## Calculated volume per atom and density of crystals that contain oxygen

The following table summarizes the volume per atom and density of 8 crystals that contain oxygen, as calculated with UPET at the PET-OMat-S level. The mean atomic mass is included for reference and is derived from the chemical formula rather than from the calculations.

| crystal | mean atomic mass (u) | volume per atom (Å³) | density (g/cm³) |
|---|---|---|---|
| KBrO3 (R3m) | 33.40 | 18.9 | 2.929 |
| ZrTiO4 (Pnc2) | 33.85 | 11.7 | 4.822 |
| KLaZrTiO6 (P2/m) | 41.31 | 13.3 | 5.166 |
| Sb3O7F (Cmmm) | 45.12 | 12.4 | 6.023 |
| CdCu3O4 (Pm-3m) | 45.88 | 10.8 | 7.047 |
| Ba2TiRuO6 (P4/mmm) | 51.96 | 13.2 | 6.558 |
| SiSn6O8 (P6_3mc) | 57.89 | 19.0 | 5.057 |
| AlAuO2 (P6_3/mmc) | 63.99 | 11.4 | 9.290 |

A tendency for the volume per atom to be smaller in crystals whose density is higher can be seen in the table. An exception is found for KLaZrTiO6 and ZrTiO4. The density of KLaZrTiO6 is higher (5.166 g/cm³ against 4.822 g/cm³), yet its volume per atom is larger (13.3 Å³ against 11.7 Å³).

For KLaZrTiO6, a larger volume per atom is found than for ZrTiO4, yet its density is higher. The reason is the mean atomic mass, which amounts to 41.31 u for KLaZrTiO6 and 33.85 u for ZrTiO4. Because the density is the ratio of mean atomic mass to volume per atom, the heavier atoms of KLaZrTiO6 account for the difference. The smallest volume per atom is obtained for CdCu3O4, with 10.8 Å³, and the largest for SiSn6O8, with 19.0 Å³.